# Values of mean nearest-neighbour distance and surface energy calculated for films that contain tantalum

Calculated values of mean nearest-neighbour distance and surface energy for 19 films that contain tantalum are collected in the table. All calculations used PET-MAD-S 1.6 and were run in UPET.

```
crystal           crystal structure    film  mean nearest-neighbour distance (Å)  surface energy (J/m²)
TaNbN2(100)                    Imm2   7.4 Å                                 2.14                    3.4
TaNbAs2(010)                   Imm2   3.4 Å                                 2.50                    1.8
Ta2MoSi6(001)                  C222   6.5 Å                                 2.56                    2.4
Ta2Mo5(101)                  I4/mmm   9.4 Å                                 2.63                    3.4
TiTa2Si4Ge2(001)               C222  20.1 Å                                 2.58                    2.4
Ta2WN3(10-10)                 P-62m  13.4 Å                                 2.02                    3.0
TaPd8(100)                   I4/mmm  12.4 Å                                 2.70                    1.9
TaC(110)                  rock salt  11.0 Å                                 2.17                    3.6
Ta2Ni(101)                   I4/mcm   3.8 Å                                 2.50                    2.9
Ta3WMo2(101)                 P4/mmm   6.1 Å                                 2.65                    3.4
Ta2Nb2Mo2C3(001)               C2/m  20.9 Å                                 2.14                    2.5
Ta2AlCu(110)                   Pmmm   7.0 Å                                 2.72                    2.2
TiTaNbC3(11-20)                P3m1   7.7 Å                                 2.13                    3.7
Ta2O5(010)                     Cmmm  13.1 Å                                 1.93                    0.8
TaSiC2(11-20)                   R3m   4.8 Å                                 1.88                    2.2
TaNb3(110)                    Fm-3m   4.7 Å                                 2.70                    2.4
TaW(010)                       Cmm2   6.9 Å                                 2.74                    3.0
TaTe4(100)                   P4/mcc   6.6 Å                                 2.84                    0.1
TiTa3(010)                     Cmmm   7.0 Å                                 2.77                    2.5
```

No consistent trend links the surface energy to the mean nearest-neighbour distance here. TiTaNbC3(11-20) has the highest surface energy in the table, at 3.7 J/m², and TaTe4(100) the lowest, at 0.1 J/m².